For 8 sheets that contain hafnium, the energy above the bulk, mean nearest-neighbour distance, electron affinity and ionisation energy given here were obtained from calculations with PBE+D3(BJ), performed in GPAW.

| crystal | form | energy above the bulk (J/m²) | mean nearest-neighbour distance (Å) | electron affinity (eV) | ionisation energy (eV) |
|---|---|---|---|---|---|
| HfSn2Se6 | 2 layers | 0.374 | 2.70 | 5.5 | 5.79 |
| ZrHf2S6 | 2 layers | 0.414 | 2.54 | 5.3 | 6.34 |
| HfTiN2Cl2 | single layer | 0.264 | 2.21 | 5.2 | 6.34 |
| ZrHfSeS3 | single layer | 0.401 | 2.57 | 5.2 | 6.00 |
| ZrHfSe4 | 3 layers | 0.463 | 2.67 | 5.2 | 5.45 |
| Hf2SeS3 | 2 layers | 0.412 | 2.56 | 5.2 | 5.96 |
| ZrHfSe3S | single layer | 0.421 | 2.61 | 5.1 | 5.64 |
| HfNCl | single layer | 0.243 | 2.29 | 4.0 | 6.16 |

- Crystals with a larger mean nearest-neighbour distance generally have a lower ionisation energy, although the relation is not strict.
- HfSn2Se6 and ZrHfSe4 do not follow the tendency. The mean nearest-neighbour distance is 2.70 Å for HfSn2Se6 and 2.67 Å for ZrHfSe4, so larger for HfSn2Se6, while the ionisation energy of HfSn2Se6 (5.79 eV) is higher than that of ZrHfSe4 (5.45 eV).
- The largest mean nearest-neighbour distance in the table belongs to HfSn2Se6, with 2.70 Å. The smallest mean nearest-neighbour distance is that of HfTiN2Cl2, with 2.21 Å.